The table below lists the density of states near the Fermi level and defect formation energy of 14 boron interstitials. All values were calculated with PBE in VASP 6.6.1.

\begin{tabular}{lrrrr}
\hline
crystal & crystal structure & defect & DOS within 0.4 eV of the Fermi level (states/eV per atom) & defect formation energy (eV) \\
\hline
CsBaSb4 & Pm & B interstitial, cell of 37 atoms & 0.34 & 2.1 \\
Zr2Co21B6 & Fm-3m & B interstitial, cell of 30 atoms & 0.97 & 0.0 \\
Al4Cu3 & C2/m & B interstitial, cell of 36 atoms & 0.32 & 0.8 \\
HfTi2CN2 & P3m1 & B interstitial, cell of 25 atoms & 0.35 & 3.3 \\
TaNbN2 & P-3m1 & B interstitial, +1.2\% biaxial strain in the (0001) plane, cell of 33 atoms & 0.23 & 3.8 \\
HfSi & Pnma & B interstitial, cell of 33 atoms & 0.33 & 1.7 \\
ZrNb3C4 & R-3m & B interstitial, cell of 33 atoms & 0.32 & 3.2 \\
LiBC5 & Amm2 & B interstitial, cell of 29 atoms & 0.09 & 4.0 \\
WN & wurtzite & B interstitial, cell of 37 atoms & 0.57 & 0.3 \\
Hf2TiCN2 & Imm2 & B interstitial, cell of 31 atoms & 0.32 & 3.8 \\
Ti & fcc & B interstitial, cell of 28 atoms & 1.55 & -0.6 \\
Ti6CN5 & Cmmm & B interstitial, cell of 25 atoms & 0.39 & 4.6 \\
Ni3Pt & Cu3Au type & B interstitial, cell of 33 atoms & 1.47 & -0.1 \\
LiPdPt6 & P4/mmm & B interstitial, cell of 33 atoms & 0.99 & -0.5 \\
\hline
\end{tabular}

Crystals with a higher density of states near the Fermi level mostly have a lower defect formation energy. The trend is not followed by the B interstitial in Ti6CN5 and the B interstitial in Al4Cu3. The density of states near the Fermi level of the B interstitial in Ti6CN5 is higher (0.39 states/eV per atom, against 0.32 states/eV per atom for the B interstitial in Al4Cu3), while the defect formation energy of the B interstitial in Ti6CN5, at 4.6 eV, is higher than the 0.8 eV of the B interstitial in Al4Cu3. We treat every defect as neutral, with energies given for atoms exchanged with the pure elements.